In this section I turn to 9 crystals that contain aluminium. Their basal-plane lattice thermal conductivity at 300 K, volume per atom and formation energy, as listed below, come from calculations with PET-OMAD-S+D3(BJ) that I carried out in UPET.

| crystal | basal-plane lattice thermal conductivity at 300 K (W/(m K)) | volume per atom (Å³) | formation energy (eV/atom) |
|---|---|---|---|
| Al2GaInN4 (I-42m) | 85.42 | 11.6 | -0.93 |
| Al2GaInP4 (I-42m) | 27.18 | 20.9 | -0.38 |
| AlGaIn2P4 (R3m) | 32.49 | 22.2 | -0.27 |
| AlGaIn2As4 (R3m) | 14.24 | 24.7 | -0.19 |
| AlGaIn2N4 (R3m) | 73.17 | 12.9 | -0.50 |
| ScAlN2 (R-3m) | 29.08 | 9.5 | -1.80 |
| HgAl2Se4 (I-4) | 2.03 | 24.1 | -0.61 |
| InAlSb2 (P-4m2) | 12.04 | 30.6 | 0.00 |
| AlGaIn2Sb4 (R3m) | 9.60 | 30.5 | 0.00 |

A higher basal-plane lattice thermal conductivity at 300 K goes, in most cases, with a smaller volume per atom. A counterexample: AlGaIn2N4 (basal-plane lattice thermal conductivity at 300 K 73.17 W/(m K), volume per atom 12.9 Å³) and ScAlN2 (basal-plane lattice thermal conductivity at 300 K 29.08 W/(m K), volume per atom 9.5 Å³). The basal-plane lattice thermal conductivity at 300 K of AlGaIn2N4 is higher, yet its volume per atom is larger. Of the crystals in the table, Al2GaInN4 has the highest basal-plane lattice thermal conductivity at 300 K, 85.42 W/(m K), and HgAl2Se4 the lowest, 2.03 W/(m K).

I should add that these calculations say nothing about whether each of these crystals can actually be made. Some are known only from calculations.